### Films that contain oxygen: calculated net spin moment per atom and ionisation energy

Below we give the net spin moment per atom and ionisation energy for 8 films that contain oxygen, as calculated with HSE06 in the unnamed code. Before computing these values, we optimize the structures with r2SCAN.

\begin{tabular}{lrrrr}
\hline
crystal & crystal structure & film & net moment per atom (μB) & ionisation energy (eV) \\
\hline
TaCrO4(110) & I4\_1md & 7.0 Å & 0.50 & 8.1 \\
VO2(110) & P4\_2/mnm & 12.8 Å & 0.33 & 7.1 \\
Ba2FeBiO6(110) & Fm-3m & 5.8 Å & 0.30 & 6.4 \\
CaVO3(100) & Pnma & 8.0 Å & 0.20 & 5.4 \\
Ba3IrO6(010) & C2/m & 12.0 Å & 0.30 & 4.8 \\
Mg4NiO5(100) & C2/m & 17.1 Å & 0.20 & 4.1 \\
Nb2Cu3O8(010) & P-1 & 14.4 Å & 0.23 & 2.8 \\
Sr2FeO3(001) & Immm & 12.4 Å & 0.67 & 2.4 \\
\hline
\end{tabular}

In this set, the net spin moment per atom does not follow the ionisation energy in any evident way.